I computed the electron affinity and minimum direct gap for 10 films with (11-20) faces with r2SCAN, using VASP, and collect the results in the following table. The structures used here had already been relaxed with PBEsol.

```
crystal            crystal structure             film  electron affinity (eV)  minimum direct gap (eV)
Mg5SeS4(11-20)                   R3m            6.0 Å                    2.75                      3.5
LaAlH6(11-20)                   R-3m            6.4 Å                    2.70                      3.2
AlBiO3(11-20)                    R3c            5.4 Å                    1.85                      3.0
SiGe2(11-20)                    P3m1  4.0 Å, H-capped                    2.73                      2.4
Al3In2AsP4(11-20)                R3m            8.0 Å                    4.10                      1.9
AlInP2(11-20)                    R3m           10.0 Å                    4.34                      1.7
B4PN3(11-20)                    P3m1            6.7 Å                    3.53                      1.5
Al2BiAs(11-20)                   R3m            8.5 Å                    4.00                      1.3
SiSnC2(11-20)                    R3m           10.0 Å                    4.55                      0.9
In2AsN(11-20)                    R3m            7.7 Å                    4.53                      0.6
```

- I find the largest minimum direct gap for Mg5SeS4(11-20) (3.5 eV) and the smallest for In2AsN(11-20) (0.6 eV).
- The electron affinity and the minimum direct gap tend to move in opposite directions: where the electron affinity is larger, the minimum direct gap is mostly smaller.
- Not every pair follows this. For Mg5SeS4(11-20) the electron affinity is 2.75 eV and for AlBiO3(11-20) it is 1.85 eV, so Mg5SeS4(11-20) has the larger electron affinity, yet the minimum direct gap of Mg5SeS4(11-20), 3.5 eV, is larger than that of AlBiO3(11-20), 3.0 eV.
- The 3 crystals that contain arsenic have a mean minimum direct gap of 1.3 eV. For the others the mean is 2.3 eV.